Calculated values of mean nearest-neighbour distance, maximum zone-centre phonon frequency without LO shift and density of states near the Fermi level for 17 crystals that contain tungsten follow. Method: r2SCAN. Program: GPAW.

```
crystal  structure  mean nearest-neighbour distance (Å)  max. phonon at Γ, no LO shift (cm⁻¹)  DOS within 0.2 eV of the Fermi level (states/eV per atom)
NiW2      fluorite                                2.486                                177.12                                                      1.218
ReW           Cmmm                                2.705                                197.78                                                      0.749
WSi2        I4/mmm                                2.594                                454.36                                                      0.069
WGe2        I4/mmm                                2.671                                273.94                                                      0.203
TiAl6W      P4/mmm                                2.687                                382.83                                                      0.253
Al3W        I4/mmm                                2.696                                382.09                                                      0.634
ReW3          Immm                                2.717                                210.21                                                      0.586
WMo           Cmme                                2.735                                254.94                                                      0.493
WGe        WC type                                2.569                                272.88                                                      0.271
AlW           Cmmm                                2.691                                364.24                                                      0.412
PtW2      fluorite                                2.618                                127.05                                                      1.214
TaW           Cmmm                                2.779                                192.31                                                      0.735
WS3      ReO3 type                                2.330                                351.19                                                      0.604
CuW         P4/nmm                                2.580                                224.69                                                      0.494
WSiGe         I4mm                                2.623                                375.78                                                      0.102
AlNi2W     Heusler                                2.542                                312.77                                                      0.594
WAs         I4_1md                                2.555                                281.07                                                      0.588
```

- The highest maximum zone-centre phonon frequency without LO shift belongs to WSi2 (454.36 cm⁻¹), the lowest maximum zone-centre phonon frequency without LO shift to PtW2 (127.05 cm⁻¹).
- Crystals with a higher maximum zone-centre phonon frequency without LO shift mostly have a lower density of states near the Fermi level.
- The tendency fails for Al3W compared with WGe: maximum zone-centre phonon frequency without LO shift 382.09 cm⁻¹ against 272.88 cm⁻¹, yet density of states near the Fermi level 0.634 states/eV per atom against 0.271 states/eV per atom, so its density of states near the Fermi level is higher despite its higher maximum zone-centre phonon frequency without LO shift.
- Likewise, the maximum zone-centre phonon frequency without LO shift of WS3 is higher than that of WMo (351.19 cm⁻¹ against 254.94 cm⁻¹), while its density of states near the Fermi level is higher (0.604 states/eV per atom against 0.493 states/eV per atom).